For each of 8 sheets that contain sulfur, the ionisation energy, layer spacing and electron affinity given in the table were obtained from r2SCAN+D3(BJ) calculations carried out with the unnamed code.

```
crystal	form	ionisation energy (eV)	layer spacing (Å)	electron affinity (eV)
Nb2S5	2 layers	6.9	5.95	5.88
As2Te2S	parallel, Te over As	4.9	9.78	3.94
ZrS3	2 layers	6.3	8.93	4.80
InS	2 layers	6.4	8.18	4.52
HfSn3S8	3 layers	7.0	5.91	5.81
V2Pd3S8	2 layers	6.9	6.55	5.40
TiS3	2 layers	5.6	8.72	5.07
ZrSeS	2 layers	6.2	6.08	5.30
```

With a layer spacing of 9.78 Å, As2Te2S stands at the top of the set. HfSn3S8 stands at the bottom, with 5.91 Å. Crystals with a larger layer spacing tend to have a smaller electron affinity, although the trend is not without exceptions. Nb2S5 and HfSn3S8 go against this tendency. Nb2S5 has the larger layer spacing of the two (5.95 Å against 5.91 Å). Yet its electron affinity is larger: 5.88 eV against 5.81 eV.